For 7 crystals with the cubic perovskite structure, the band gaps were calculated with PBE using Quantum ESPRESSO, and the results are collected below. All calculations start from structures that had already been relaxed with r2SCAN. Keep in mind that the mean atomic mass comes straight from the formula, not from the calculations.

```
crystal  band gap (eV)  mean atomic mass (u)
CsPbCl3            2.1                    89
YTiO3              0.0                    37
YAlO3              2.9                    33
CaSnO3             1.9                    41
CaHfO3             3.8                    53
CsPbBr3            1.7                   116
NaNbO3             1.7                    33
```

Sorting the crystals by mean atomic mass does not bring any clear order into the band gap. The largest band gap belongs to CaHfO3, and the smallest to YTiO3.